Below are transverse speed of sound, linear thermal expansion coefficient at 300 K and Grüneisen parameter for 9 elemental crystals. They come from calculations with PBE, carried out in Quantum ESPRESSO 7.5.

```
crystal  structure  transverse speed of sound (km/s)  linear thermal expansion at 300 K (×10⁻⁶/K)  Grüneisen parameter at 300 K
Pb             fcc                              0.98                                        27.18                           2.5
Mg             hcp                              3.29                                        24.40                           1.5
Be             hcp                              9.11                                        10.18                           1.2
Nb             bcc                              1.76                                         7.50                           1.7
Cr             bcc                              4.09                                         6.72                           1.6
Mo             bcc                              3.43                                         5.46                           1.7
W              bcc                              2.80                                         4.68                           1.7
Si         diamond                              5.24                                         2.89                           0.5
C          diamond                             12.18                                         1.10                           0.8
```

Broadly, a larger Grüneisen parameter comes with a lower transverse speed of sound in this table, although the pattern is not strict. Be and Si go against this tendency. Be has the larger Grüneisen parameter (1.2 against 0.5), yet its transverse speed of sound is higher (9.11 km/s against 5.24 km/s).

Of all entries, C shows the highest transverse speed of sound (12.18 km/s) and Pb the lowest (0.98 km/s). For the 4 entries that have the bcc structure, the mean transverse speed of sound is 3.02 km/s. The remaining entries give 6.16 km/s.